Computed volume per atom and longitudinal speed of sound of selected crystals of space group P4/mmm

The volume per atom and longitudinal speed of sound shown for the following 15 crystals of space group P4/mmm were obtained by calculation, with MACE-MPA-0 as the method and MACE as the code. The mean atomic mass comes from the formula of each crystal rather than from the calculations.

| crystal | volume per atom (Å³) | mean atomic mass (u) | longitudinal speed of sound (km/s) |
|---|---|---|---|
| Sc2AlGaN4 | 10.55 | 30.3 | 8.7 |
| La3TiAl2O9 | 11.52 | 44.2 | 7.4 |
| La3Al2RuO9 | 11.61 | 47.7 | 6.8 |
| TaCo2Ru | 13.09 | 100.0 | 5.6 |
| NbWSiC | 13.43 | 79.2 | 5.4 |
| Ta3Co2Cu | 14.47 | 120.7 | 4.3 |
| TaAlIr2 | 14.90 | 148.1 | 5.2 |
| Ba2LuTaO6 | 15.20 | 72.7 | 5.6 |
| Zr2PC | 15.87 | 56.4 | 7.1 |
| NbRu | 16.02 | 97.0 | 5.3 |
| Ta3AlRu2 | 16.40 | 128.7 | 4.7 |
| Ta2RuW | 16.55 | 161.7 | 5.2 |
| NbMo | 16.92 | 94.4 | 6.0 |
| CoPtSn4 | 21.60 | 121.5 | 3.7 |
| LaPbBi2 | 31.60 | 191.0 | 2.5 |

The highest longitudinal speed of sound in the table belongs to Sc2AlGaN4, at 8.7 km/s, and the lowest to LaPbBi2, at 2.5 km/s. On the whole, the longitudinal speed of sound and the mean atomic mass move in opposite directions: a higher longitudinal speed of sound mostly goes with a lower mean atomic mass. For Ta2RuW and CoPtSn4, the relation is reversed. The longitudinal speed of sound of Ta2RuW is higher (5.2 km/s against 3.7 km/s), but its mean atomic mass is higher (161.7 u against 121.5 u). The longitudinal speed of sound of NbRu, 5.3 km/s, is close to the 5.2 km/s of Ta2RuW. Their values of the mean atomic mass are well apart, 97.0 u and 161.7 u.

These results say nothing about whether each crystal can actually be made. Some are known only from calculations.